**Calculated maximum shift of a host atom and outward shift of the neighbours for silicon vacancies**

The following table covers 18 silicon vacancies. It shows their calculated maximum shift of a host atom and outward shift of the neighbours, obtained with PBE in the unnamed plane-wave code.

| crystal | crystal structure | defect | max. shift of a host atom (Å) | mean outward shift of neighbours (Å) |
|---|---|---|---|---|
| CoNi3Si8 | R-3m | Si vacancy (site 1 of 4), cell of 35 atoms | 0.064 | 0.04 |
| TiSiC2 | R3m | Si vacancy (site 2 of 4), cell of 47 atoms | 1.705 | 1.29 |
| Sr3CaSi8 | R32 | Si vacancy (site 1 of 2), cell of 23 atoms | 0.524 | -0.09 |
| SiSn7 | P3m1 | Si vacancy, cell of 31 atoms | 1.659 | -0.43 |
| Ti2Si3Ge | C2 | Si vacancy (next to 5 Si and 5 Ti), cell of 35 atoms | 0.132 | -0.01 |
| SiGe | P2_1 | Si vacancy (site 7 of 8), cell of 31 atoms | 0.428 | -0.22 |
| Si7Ge8Sn | Cm | Si vacancy (site 1 of 7), cell of 31 atoms | 0.485 | -0.28 |
| Si3N4 | P6_3/m | Si vacancy, cell of 41 atoms | 0.183 | 0.11 |
| Si4SnC5 | R3m | Si vacancy (site 1 of 4), cell of 29 atoms | 0.410 | 0.25 |
| SiGe3 | R-3m | Si vacancy, cell of 71 atoms | 0.389 | -0.23 |
| Si7Ge6Sn | R3m | Si vacancy (site 7 of 7), cell of 41 atoms | 0.282 | -0.25 |
| NiPdSi2 | P2_1/m | Si vacancy (8-fold site), cell of 31 atoms | 0.156 | 0.00 |
| Si2Ge3Sn | Cm | Si vacancy (site 1 of 3), cell of 35 atoms | 0.499 | -0.37 |
| Co2NiSi6 | I4/mmm | Si vacancy (next to 4 Co), cell of 44 atoms | 0.117 | -0.12 |
| LaIrSi3 | I4mm | Si vacancy (5-fold site), cell of 24 atoms | 0.202 | 0.16 |
| CoNiSi2 | P2_1 | Si vacancy (next to 4 Co, 3 Ni and 6 Si), cell of 31 atoms | 0.134 | -0.01 |
| Ti2SiGe | P2/m | Si vacancy, cell of 23 atoms | 0.045 | -0.01 |
| Si3Ge3Sn2C2 | P1 | Si vacancy (site 3 of 3), cell of 29 atoms | 1.911 | 0.21 |

The outward shift of the neighbours and the maximum shift of a host atom show no clear relation in this table.